This file holds distance to the site's neighbours, change in volume per atom and density of states near the Fermi level for 9 point defects in crystals that contain hafnium. The values come from HSE06 calculations run in the unnamed code.

```
crystal    crystal structure                      defect  mean distance to neighbours (Å)  change in volume (%)  DOS within 0.4 eV of the Fermi level (states/eV per atom)
ZrHfSn                 P-62m  Ti-doped, cell of 27 atoms                             2.77                  -0.9                                                       0.43
Hf5Ge3              P6_3/mcm                       5% Ti                             2.76                  -0.9                                                       0.37
Hf4Co7Ge6              Im-3m                    7.14% Ni                             2.50                   0.6                                                       0.36
Hf5Si3              P6_3/mcm                       5% Zr                             3.19                   0.2                                                       0.36
HfTi4N4                 I4/m  Pb-doped, cell of 36 atoms                             2.39                   2.8                                                       0.34
Hf2Ni2Si3               Cmcm  As-doped, cell of 28 atoms                             2.40                   0.6                                                       0.28
HfSi2                   Cmcm  Sb-doped, cell of 30 atoms                             2.79                   2.0                                                       0.26
ZrHfSbAs              P6_3mc  Nb-doped, cell of 32 atoms                             2.77                  -0.7                                                       0.23
Y4HfN5                  I4/m   P-doped, cell of 30 atoms                             2.56                   3.6                                                       0.12
```

In most cases, the change in volume per atom is smaller where the density of states near the Fermi level is higher. This is a tendency, not a rule. The trend does not hold for Pb-doped HfTi4N4 and Nb-doped ZrHfSbAs. Density of states near the Fermi level: 0.34 states/eV per atom for Pb-doped HfTi4N4, 0.23 states/eV per atom for Nb-doped ZrHfSbAs. Change in volume per atom: 2.8 % for Pb-doped HfTi4N4, -0.7 % for Nb-doped ZrHfSbAs. So Pb-doped HfTi4N4 has the higher density of states near the Fermi level, but its change in volume per atom is larger.